In the table, 11 crystals that contain phosphorus are listed together with their Poisson's ratio, volume per atom and bulk modulus, obtained from GFN1-xTB calculations performed in tblite.

```
crystal      structure  Poisson's ratio  volume per atom (Å³)  bulk modulus (GPa)
AlB5P6              Cm           0.2172                13.465                 135
Al2Ga4As3P3         C2           0.2635                22.516                  59
GaAlP2            P3m1           0.2673                21.922                  69
Al4Ga4As3P5         Cm           0.2734                22.101                  65
Al2Ga4As5P        C222           0.2864                22.920                  61
Ga4SbAs2P           Cm           0.2886                24.761                  59
Al5P4N             R3m           0.2907                19.812                  72
AlGa3In2P6          Pm           0.2997                23.247                  72
Al4As3P          I-42m           0.3047                21.549                  68
In3AsP2             Cm           0.3445                27.026                  62
In2AsP            Pmm2           0.3605                27.272                  60
```

In general, the bulk modulus is lower where the volume per atom is larger. This does not hold for In3AsP2 compared with Al2Ga4As3P3. With a larger volume per atom, 27.026 Å³ versus 22.516 Å³, In3AsP2 nonetheless has a higher bulk modulus, 62 GPa versus 59 GPa. For AlGa3In2P6 and Al4Ga4As3P5, the tendency is not followed either. AlGa3In2P6 is found to have the larger volume per atom of the two (23.247 Å³ and 22.101 Å³, respectively), whereas the bulk modulus calculated for AlGa3In2P6 (72 GPa) is higher than that calculated for Al4Ga4As3P5 (65 GPa). Separating the 7 crystals that contain arsenic from the others gives mean bulk moduli of 62 GPa and 87 GPa, respectively.